Crystals of space group Cm and their calculated shear modulus, bulk modulus and Debye temperature

This table reports calculated shear modulus, bulk modulus and Debye temperature for 8 crystals of space group Cm. The calculations used GFN1-xTB in tblite.

```
crystal,shear modulus (GPa),bulk modulus (GPa),elastic Debye temperature (K)
Si3SnC4,114.9,191.28,740
B3AsN2,83.5,162.41,730
Al3Ga2InP6,35.7,70.47,392
Al2AsP,33.1,68.91,391
Si3Ge5Sn4,25.6,67.77,258
Al5GaAs3P3,33.4,67.30,377
Ga2AsP,33.0,62.78,319
In2AsP,18.9,59.78,214
```

In most cases, the bulk modulus is higher where the Debye temperature is higher. The tendency does not hold for Al5GaAs3P3 relative to Si3Ge5Sn4: with 377 K against 258 K, Al5GaAs3P3 has the higher Debye temperature, but its bulk modulus of 67.30 GPa is lower than that of Si3Ge5Sn4, 67.77 GPa. For the 5 crystals that contain phosphorus, the bulk modulus averages 65.85 GPa. The other crystals average 140.49 GPa. For Al2AsP 68.91 GPa, Ga2AsP 62.78 GPa, In2AsP 59.78 GPa, which differ only in one element taken down a group, the bulk modulus falls steadily. The lowest bulk modulus in the table is that of In2AsP (59.78 GPa), and the highest bulk modulus is that of Si3SnC4 (191.28 GPa).